Results for crystals with the wurtzite structure: minimum direct gap, density, formation energy and lattice parameter a

This table collects our LDA results for the minimum direct gap, density, formation energy and lattice parameter a of 13 crystals with the wurtzite structure. We run all calculations in GPAW.

```
crystal  minimum direct gap (eV)  density (g/cm³)  formation energy (eV/atom)   a (Å)
CuI                         1.24              6.2                     -0.3780  4.1524
GaN                         2.01              6.0                     -0.7155  3.1963
ZnSe                        1.33              5.6                     -0.6671  3.9197
GaAs                        0.46              5.4                     -0.3037  3.9686
AlSb                        1.01              4.4                     -0.1520  4.2996
GaP                         1.27              4.2                     -0.3801  3.8306
SiGe                        0.41              4.0                      0.0344  3.8808
AlAs                        1.73              3.8                     -0.4652  3.9760
BN                          8.30              3.6                     -1.5543  2.5227
AlN                         4.41              3.3                     -1.6940  3.0945
BeO                         7.74              3.1                     -3.0490  2.6803
BP                          2.73              3.1                     -0.4408  3.1601
LiF                         7.48              2.2                     -3.0744  3.1033
```

- BN gives the smallest lattice parameter a we find in this table, 2.5227 Å, while AlSb gives the largest lattice parameter a, 4.2996 Å.
- Crystals with a larger lattice parameter a mostly have a smaller minimum direct gap.
- CuI and SiGe go against this tendency. The lattice parameter a of CuI is larger (4.1524 Å against 3.8808 Å), yet its minimum direct gap is larger (1.24 eV against 0.41 eV).
- The lattice parameter a of BP is 3.1601 Å and that of LiF is 3.1033 Å, almost the same, yet the minimum direct gap differs clearly, 2.73 eV against 7.48 eV.
- Among the crystals that contain nitrogen, 3 in all, the mean lattice parameter a is 2.9378 Å. For the rest it is 3.6971 Å.